The following table gives outward shift of the neighbours and maximum shift of a host atom for 11 point defects in crystals that contain antimony, as calculated by Quantum ESPRESSO at the PBE level.

| crystal | crystal structure | defect | mean outward shift of neighbours (Å) | max. shift of a host atom (Å) |
|---|---|---|---|---|
| In2SbAs | P3m1 | In vacancy (next to 1 As and 3 Sb), cell of 35 atoms | -0.477 | 0.52 |
| Cs3BiSbBr9 | P3m1 | Br vacancy (next to 1 Sb), cell of 27 atoms | -0.288 | 0.51 |
| Ge2Sb2Te5 | Cm | Ge vacancy (site 1 of 2), cell of 35 atoms | -0.019 | 0.38 |
| LaZnSbO | P4/nmm | Sb vacancy, cell of 31 atoms | -0.339 | 0.34 |
| Cs3Sb2Br9 | P-3m1 | Cs vacancy (site 2 of 2), cell of 27 atoms | -0.002 | 0.17 |
| GaIn2SbAs2 | Imm2 | Ga-on-Sb antisite, cell of 30 atoms | -0.136 | 0.17 |
| BaCd2Sb2 | P-3m1 | Ba vacancy, cell of 29 atoms | -0.051 | 0.08 |
| CdCuSb | half-Heusler | Cd vacancy, cell of 23 atoms | -0.051 | 0.06 |
| YPdSb | half-Heusler | Y vacancy, cell of 23 atoms | -0.006 | 0.04 |
| V6AlSb | Pm-3 | Al vacancy, cell of 31 atoms | -0.018 | 0.03 |
| GaMo6Sb | Pm-3 | Mo-on-Ga antisite, cell of 32 atoms | 0.009 | 0.03 |

Crystals with a larger maximum shift of a host atom tend to have a smaller outward shift of the neighbours. The tendency does not hold for the Ge vacancy in Ge2Sb2Te5 compared with the Ga-on-Sb antisite in GaIn2SbAs2. Although the Ge vacancy in Ge2Sb2Te5 has the larger maximum shift of a host atom (0.38 Å, against 0.17 Å for the Ga-on-Sb antisite in GaIn2SbAs2), its outward shift of the neighbours of -0.019 Å is larger than the -0.136 Å of the Ga-on-Sb antisite in GaIn2SbAs2. A further exception is the Cs vacancy in Cs3Sb2Br9, which has the larger maximum shift of a host atom (0.17 Å against 0.06 Å for the Cd vacancy in CdCuSb), yet its outward shift of the neighbours is larger than that of the Cd vacancy in CdCuSb (-0.002 Å against -0.051 Å).